# Computed defect formation energy and gap between filled and empty levels for point defects in crystals that contain zinc

For 12 point defects in crystals that contain zinc, the defect formation energy and gap between filled and empty levels were obtained from PBEsol calculations in Quantum ESPRESSO and are collected in the following table.

```
crystal      crystal structure                                                defect  defect formation energy (eV)  gap between filled and empty levels (eV)
ZnGeN2                     R3m   N vacancy (next to 1 Ge and 3 Zn), cell of 27 atoms                          1.05                                     0.000
Zn2CdHg3Te6               P3m1            Hg vacancy (site 1 of 3), cell of 35 atoms                          1.38                                     0.000
ZnCd2Te2Se                P3m1                          Zn vacancy, cell of 23 atoms                          2.16                                     0.000
MgZnCdO3                  P3m1                     Li interstitial, cell of 37 atoms                         −1.25                                     0.000
Zn6SeS5                   P3m1            Zn vacancy (site 1 of 6), cell of 35 atoms                          4.06                                     0.000
MgZn4Cd3O8                P3m1   O vacancy (next to 3 Cd and 1 Zn), cell of 31 atoms                          2.14                                     0.663
ZnCdTe2                   P3m1  Te vacancy (next to 1 Cd and 3 Zn), cell of 35 atoms                          2.69                                     1.069
Zn4Te2SeS                P-42m                      S interstitial, cell of 33 atoms                          0.87                                     1.222
CdZnS2                    P3m1     Cd-on-Zn antisite (site 2 of 2), cell of 32 atoms                          0.33                                     1.261
MgZnO2                    P3m1     Mg-on-Zn antisite (site 1 of 2), cell of 32 atoms                         −2.43                                     1.748
ZnAl2O4                 spinel                           O vacancy, cell of 27 atoms                          5.84                                     2.503
Zn2SiO4                  I-42d                           O vacancy, cell of 27 atoms                          5.01                                     2.801
```

For the 5 crystals that contain oxygen, the gap between filled and empty levels averages 1.543 eV, against 0.507 eV for all other entries. No clear relation between the gap between filled and empty levels and the defect formation energy is apparent in this table. All defects are neutral, and their energies refer to atoms exchanged with the pure elements.